### Calculated values: minimum optical phonon frequency and density of crystals of space group I4/mmm

The table lists the minimum optical phonon frequency and density of 10 crystals of space group I4/mmm, calculated with optB88-vdW in SIESTA 5.4.2.

| crystal | min. optical phonon at Γ (cm⁻¹) | density (g/cm³) |
|---|---|---|
| MoSi2 | 259.9 | 6.0 |
| TaSi2 | 252.5 | 8.7 |
| WSi2 | 244.1 | 9.5 |
| Al2Ru | 240.9 | 6.0 |
| NbSi2 | 237.4 | 5.4 |
| Al3Mo | 181.2 | 4.8 |
| TaAl3 | 151.7 | 6.7 |
| YSc2InN4 | 94.2 | 5.6 |
| Ba2HfO4 | 90.2 | 7.3 |
| NiIr2Si6 | 86.3 | 7.4 |

Across the table, the density and the minimum optical phonon frequency vary without a recognizable connection. Of the entries, 5 contain silicon. Their density averages 7.4 g/cm³, against 6.1 g/cm³ for the others. The density is highest for WSi2, with 9.5 g/cm³, and lowest for Al3Mo, with 4.8 g/cm³.